## The mean nearest-neighbour distance and surface energy of films with (11-20) faces

The table below listed the mean nearest-neighbour distance and surface energy of 9 films with (11-20) faces, all calculated with SevenNet-l3i5 in SevenNet.

```
crystal           crystal structure   film  mean nearest-neighbour distance (Å)  surface energy (J/m²)
BN(11-20)                  wurtzite  5.1 Å                                1.468                    1.9
BP(11-20)                      R-3m  4.8 Å                                1.798                    1.7
AlGaAg2O4(11-20)              P-3m1  6.0 Å                                1.910                    0.8
Nb3VN4(11-20)                 P-6m2  5.8 Å                                2.045                    1.6
TaNbC2(11-20)                 P-6m2  5.6 Å                                2.125                    2.0
NiS(11-20)                      R3m  9.4 Å                                2.205                    0.3
CuCl(11-20)                wurtzite  5.6 Å                                2.223                    0.0
CoNiSi4(11-20)                 R-3m  5.6 Å                                2.309                    1.5
HgZnTe2(11-20)                  R3m  6.8 Å                                2.683                    0.1
```

Reading down the column, we found the highest surface energy for TaNbC2(11-20) (2.0 J/m²) and the lowest surface energy for CuCl(11-20) (0.0 J/m²). Crystals with a larger mean nearest-neighbour distance mostly had a lower surface energy, though the tendency was not strict. One exception was TaNbC2(11-20). Its mean nearest-neighbour distance of 2.125 Å was larger than the 1.798 Å of BP(11-20), but its surface energy of 2.0 J/m² was higher than the 1.7 J/m² of BP(11-20).